**Films with (001) faces: surface energy, minimum direct gap and electron affinity**

We start from a table of 11 films with (001) faces. For each one it gives the surface energy, minimum direct gap and electron affinity, as calculated with PBEsol in SIESTA.

| crystal | crystal structure | film | surface energy (J/m²) | minimum direct gap (eV) | electron affinity (eV) |
|---|---|---|---|---|---|
| LiAlO2(001) | P4_12_12 | 7.8 Å | 1.9 | 3.8 | 2.601 |
| SiO2(001) | P4_12_12 | 8.8 Å | 2.1 | 3.8 | 4.429 |
| YNbO4(001) | P2/c | 7.9 Å | 1.1 | 3.6 | 3.574 |
| LuNbO4(001) | P2/c | 7.8 Å | 1.1 | 3.4 | 3.746 |
| HfO2(001) | Pbca | 5.0 Å | 1.7 | 3.2 | 4.167 |
| SiGeO4(001) | P2_1 | 21.1 Å | 1.6 | 2.9 | 5.144 |
| BaSe(001) | rock salt | 9.8 Å | 0.4 | 2.2 | 1.704 |
| NaIO4(001) | I4_1/a | 5.9 Å | 0.3 | 1.9 | 6.049 |
| Al2Ga2SiO8(001) | C2/m | 14.9 Å | 1.8 | 1.7 | 4.957 |
| TaAgS3(001) | Pnma | 6.1 Å | 0.2 | 0.5 | 5.244 |
| TaCuS3(001) | Pnma | 5.8 Å | 0.2 | 0.4 | 5.136 |

- Splitting the table helps: the 8 crystals that contain oxygen average 1.4 J/m² in surface energy, while the others average 0.3 J/m².
- If we order the crystals by minimum direct gap, the surface energy mostly increases along the list as well.
- Check YNbO4(001) and Al2Ga2SiO8(001) for yourself. YNbO4(001) has the larger minimum direct gap (3.6 eV, against 1.7 eV for Al2Ga2SiO8(001)), yet its surface energy (1.1 J/m²) is lower than that of Al2Ga2SiO8(001) (1.8 J/m²).